Below are 13 films with (11-20) faces. For each one the ionisation energy, minimum direct gap and electron affinity were calculated with PW91, using SIESTA. All structures were first relaxed. This was done with PBE.

```
crystal	crystal structure	film	ionisation energy (eV)	minimum direct gap (eV)	electron affinity (eV)
ScAlN2(11-20)	–	9 Å, Al at the surface	3.7	1.4	2.718
Zn5SeS4(11-20)	R3m	5.8 Å	6.1	2.6	3.434
Al3GaInAs5(11-20)	R3m	4.1 Å	5.4	2.0	3.506
SiC3(11-20)	R3m	5.7 Å	5.0	0.5	4.520
Si5Ge(11-20)	P3m1	3.9 Å, H-capped	5.2	2.2	2.982
Li2TaSbO6(11-20)	R-3	10.4 Å	7.1	2.1	4.962
GaInN2(11-20)	R3m	6.8 Å	5.3	1.1	4.417
GaInP2(11-20)	R3m	8.1 Å	5.2	1.6	3.787
CaHCl(11-20)	P6_3/mmc	5.8 Å	4.3	3.0	1.434
ZnSiN2(11-20)	R3m	4.6 Å	5.4	1.4	4.413
SrCaTeS(11-20)	R3m	6.6 Å	3.6	1.3	2.304
AlGa2SbP2(11-20)	P3m1	8.1 Å	4.9	1.3	3.927
Sn4PbTe2S3(11-20)	R3m	4.3 Å	4.6	1.3	3.378
```

The ionisation energy and the electron affinity mostly rise together. A crystal with a higher ionisation energy usually has a larger electron affinity. The trend has exceptions. One is Zn5SeS4(11-20). Its ionisation energy is 6.1 eV, above the 5.0 eV of SiC3(11-20). But its electron affinity, 3.434 eV, is smaller than the 4.520 eV of SiC3(11-20).